I calculated the band gap, density and mean nearest-neighbour distance of 11 crystals that contain zirconium with PBE, using the unnamed code, and the values are collected in the table below.

| crystal | structure | band gap (eV) | density (g/cm³) | mean nearest-neighbour distance (Å) |
|---|---|---|---|---|
| ZrTi3O8 | Amm2 | 3.056 | 4.0 | 1.8970 |
| ZrSnO4 | P2_1 | 2.939 | 2.7 | 1.9528 |
| Ca2ZrTiO6 | Pmm2 | 3.022 | 3.8 | 2.0018 |
| ZrAl4C4 | P-3m1 | 0.000 | 3.8 | 2.0502 |
| ZrC | P6_3mc | 0.000 | 5.6 | 2.2234 |
| Zr3HfCN3 | Amm2 | 0.000 | 8.6 | 2.2875 |
| Zr2TeSO2 | P2_1 | 1.611 | 6.0 | 2.3112 |
| ZrCoAs | half-Heusler | 1.217 | 7.5 | 2.5283 |
| Zr3VRu3Si2 | P-62m | 0.000 | 7.7 | 2.6064 |
| Zr3HfSi4S4 | I4mm | 0.000 | 5.6 | 2.6087 |
| ZrHfSi2Se2 | P4mm | 0.000 | 7.1 | 2.6798 |

Of all the crystals here, Zr3HfCN3 has the highest density, 8.6 g/cm³, and ZrSnO4 the lowest density, 2.7 g/cm³. I see a general trend: a larger mean nearest-neighbour distance usually comes with a higher density. One case that goes against this is Zr3HfSi4S4 and Zr3HfCN3: Zr3HfSi4S4 has the larger mean nearest-neighbour distance of the two (2.6087 Å against 2.2875 Å), yet its density of 5.6 g/cm³ is lower than the 8.6 g/cm³ of Zr3HfCN3. Take Zr3HfCN3 and Zr2TeSO2: the mean nearest-neighbour distance hardly differs (2.2875 Å against 2.3112 Å), while the density goes from 8.6 g/cm³ to 6.0 g/cm³.